# Computed electron affinity, minimum direct gap and ionisation energy of selected films that contain tellurium

Here we collect calculated electron affinity, minimum direct gap and ionisation energy for 9 films that contain tellurium. The calculations used LDA and were run in SIESTA 5.4.2. Before these calculations, the structures were relaxed with a different method, PBEsol.

| crystal | crystal structure | film | electron affinity (eV) | minimum direct gap (eV) | ionisation energy (eV) |
|---|---|---|---|---|---|
| GeSnTe2(110) | P4/mmm | 12.2 Å | 4.004 | 0.5 | 4.348 |
| CdHgTeS(11-20) | R3m | 4.4 Å | 3.847 | 1.8 | 5.673 |
| Zn3Hg2Te5(100) | I-4m2 | 4.4 Å | 3.292 | 1.9 | 5.176 |
| AlInTeC(11-20) | R3m | 5.8 Å | 4.412 | 0.4 | 4.714 |
| MgTe(11-20) | wurtzite | 9.1 Å | 3.341 | 2.8 | 6.109 |
| YCuTe2(11-20) | P3m1 | 6.4 Å | 4.061 | 0.8 | 4.662 |
| GeSnTeSe(11-20) | R3m | 8.4 Å | 4.204 | 0.8 | 4.835 |
| MgCd3Te4(11-20) | R3m | 9.2 Å | 3.790 | 1.7 | 5.537 |
| Al2TeC(11-20) | R3m | 7.2 Å | 3.945 | 0.8 | 4.703 |

MgTe(11-20) has the largest minimum direct gap in the table (2.8 eV), and AlInTeC(11-20) the smallest (0.4 eV). The minimum direct gap and the electron affinity tend to move in opposite directions here: a larger minimum direct gap usually comes with a smaller electron affinity. GeSnTeSe(11-20) and GeSnTe2(110) go against this trend. GeSnTeSe(11-20) has the larger minimum direct gap of the two (0.8 eV against 0.5 eV), yet its electron affinity (4.204 eV) is larger than that of GeSnTe2(110) (4.004 eV).